**Films with (11-20) faces and their band gap, ionisation energy and electron affinity**

Table entries give the band gap, ionisation energy and electron affinity for 11 films with (11-20) faces. These values come from vdW-DF-cx calculations carried out in SIESTA 5.4.2. The structures were not relaxed at the level used here. They were relaxed beforehand with PBE.

```
crystal          crystal structure                    film  band gap (eV)  ionisation energy (eV)  electron affinity (eV)
InCuO2(11-20)                 R-3m                   6.7 Å           0.31                    4.80                    4.49
GaInN2(11-20)                  R3m                  10.2 Å           0.66                    5.24                    4.59
Al4SiC2(11-20)                R-3m                   3.6 Å           0.70                    4.35                    3.65
Ga2InAs3(11-20)               P3m1                   8.3 Å           1.06                    4.96                    3.91
Ga3AsP2(11-20)                P3m1                   7.9 Å           1.20                    5.14                    3.94
ZnSiN2(11-20)                  R3m                   7.6 Å           1.25                    5.47                    4.21
CdHgSeS(11-20)                P3m1                   8.6 Å           1.38                    5.84                    4.46
BaSrO2(11-20)                 R-3m                   9.6 Å           1.73                    2.08                    0.36
AlBN2(11-20)                  P3m1                   7.1 Å           2.11                    5.04                    2.92
AlN(11-20)                       –  8 Å, Al at the surface           2.73                    5.72                    2.99
CsRbICl(11-20)                 R3m                   7.7 Å           3.58                    4.78                    1.19
```

Where the electron affinity is larger, the band gap is mostly smaller. The tendency does not hold for CdHgSeS(11-20) and Al4SiC2(11-20). Of the two, CdHgSeS(11-20) has the larger electron affinity, at 4.46 eV compared with 3.65 eV. Its band gap, however, is larger: 1.38 eV compared with 0.70 eV. The electron affinity ranges from 0.36 eV for BaSrO2(11-20) to 4.59 eV for GaInN2(11-20). Among the 3 entries that contain indium, the mean electron affinity is 4.33 eV. Among the other entries, it is 2.96 eV.